# Table of band gap and volume per atom for crystals that contain indium

Values of band gap and volume per atom for 7 crystals that contain indium are given below. They were computed with SIESTA using vdW-DF2. The column for mean atomic mass is computed from the formula alone.

```
crystal    structure  mean atomic mass (u)  band gap (eV)  volume per atom (Å³)
Hf2In2O7        C2/m                  63.5            2.1                16.398
HfIn2SiO7         Cm                  49.8            2.1                14.677
InF3       ReO3 type                  43.0            2.9                19.323
LiInTl2F6      Fm-3m                  64.5            3.9                16.210
AlInO3           R3m                  38.0            1.7                11.905
In2Si2O7        C2/m                  36.2            2.1                13.019
LiY6In         P-6m2                  81.9            0.0                30.592
```

- A higher mean atomic mass mostly goes with a larger volume per atom.
- LiInTl2F6 departs from the tendency relative to InF3: mean atomic mass 64.5 u against 43.0 u, volume per atom 16.210 Å³ against 19.323 Å³. Its volume per atom is thus smaller although its mean atomic mass is higher.
- The largest value of volume per atom belongs to LiY6In (30.592 Å³), the smallest to AlInO3 (11.905 Å³).
- Crystals that contain oxygen (4 entries) have a mean volume per atom of 14.000 Å³, the others one of 22.042 Å³.